### Calculated change in volume per atom and distance to the site's neighbours of point defects in crystals that contain platinum

Below are change in volume per atom and distance to the site's neighbours for 16 point defects in crystals that contain platinum, as obtained from calculations with r2SCAN in VASP.

```
crystal,crystal structure,defect,change in volume (%),mean distance to neighbours (Å)
HgPt2Se3,P-3m1,"In-doped, cell of 36 atoms",1.858,2.6827
Pd2Pt2Si3Ge,Pm,12.5% Au,0.799,2.7405
In2Pt,antifluorite,6.25% Ga,-1.225,2.6837
ZrPtSn,half-Heusler,"Pb-doped, cell of 48 atoms",0.252,2.8152
Pt8Si3Ge,C2/m,11.1% Ga,0.303,2.5282
Cs2PtF6,Fm-3m,"Cu-doped, cell of 36 atoms",-0.730,1.8752
CuPt,R-3m,6.25% Ag,0.345,2.7052
NiPtSi2,P4mm,12.5% Pb,4.242,2.8007
BaPtSi3,I4mm,"Cs-doped, cell of 25 atoms",1.065,3.4121
BaPtGe,P2_13,25% K,-0.466,3.8015
NaPt3B,P6/mmm,25% Se,6.362,2.3598
LaGa2Pt3,P6/mmm,25% Al,-0.183,2.5572
PtBi2,P31m,5.56% Pb,-0.323,2.7971
BaPt5,P6/mmm,3.33% Ag,0.300,2.7418
AlPt3,Cu3Au type,"Cd-doped, cell of 32 atoms",1.236,2.8219
PtRu3,Pmm2,12.5% Zn,-0.340,2.6920
```

In this table, distance to the site's neighbours and change in volume per atom appear unrelated. Of all entries, BaPtGe with 25% K shows the largest distance to the site's neighbours (3.8015 Å) and Cu-doped Cs2PtF6 the smallest (1.8752 Å).